## Results for films that contain platinum: net spin moment per atom and work function

Using SIESTA 5.4.2 at the LDA level, we obtain the net spin moment per atom and work function of 12 films that contain platinum, listed in the table.

```
crystal          crystal structure                     film  net moment per atom (μB)  work function (eV)
MnPtSb(110)           half-Heusler                    6.6 Å                       1.3               4.669
Ni3AuPt(100)                     –   8 Å, Au at the surface                       0.5               5.292
Ni3Pt2(100)                      –   8 Å, Pt at the surface                       0.6               5.540
CrPtBiSb(10-10)                  –   7 Å, Bi at the surface                       0.8               4.418
Ni3Cu2Pt(11-20)                  –   7 Å, Pt at the surface                       0.3               4.995
CrPtSb2(10-10)                   –   7 Å, Sb at the surface                       0.8               4.810
CrPtSbAs(10-10)                  –   7 Å, As at the surface                       0.8               5.000
CrPtSbP(10-10)                   –    7 Å, P at the surface                       0.7               5.045
Ni3PdPt(100)                     –   8 Å, Pd at the surface                       0.6               5.204
Fe2PdPt(110)                  Pmmm                    8.7 Å                       1.6               5.231
Ni6Pt(100)                    C2/m                    9.9 Å                       0.6               4.809
Fe2CoNi2Pt(100)                  –  12 Å, Pt at the surface                       1.2               5.339
```

The net spin moment per atom is largest for Fe2PdPt(110), at 1.6 μB, and smallest for Ni3Cu2Pt(11-20), at 0.3 μB. We find no clear connection between the net spin moment per atom and the work function here. Averaging over the 6 crystals that contain nickel, we obtain a net spin moment per atom of 0.6 μB. The remaining crystals average 1.0 μB.